The table lists elastic constant C11 and mean nearest-neighbour distance for 6 crystals that contain nitrogen. I calculated every value with r2SCAN+D3(BJ), running VASP 6.6.1.

```
crystal	C11 (GPa)	mean nearest-neighbour distance (Å)
InBN2 (P-4m2)	405.5	1.779
GaN (wurtzite)	373.2	1.944
Ga3AlN4 (P-43m)	292.7	1.909
Al4PN3 (P-43m)	246.8	1.983
InN (wurtzite)	225.7	2.157
AlIn3N4 (P-43m)	208.6	2.002
```

Looking at elastic constant C11, InBN2 comes out highest at 405.5 GPa and AlIn3N4 lowest at 208.6 GPa. There is a tendency for a larger mean nearest-neighbour distance to come with a lower elastic constant C11. Compare GaN with Ga3AlN4. The mean nearest-neighbour distance of GaN is larger (1.944 Å against 1.909 Å), and still its elastic constant C11 of 373.2 GPa is higher than that of Ga3AlN4, which is 292.7 GPa. Taking the 3 crystals that contain aluminium, the mean elastic constant C11 is 249.4 GPa, against 334.8 GPa for the rest.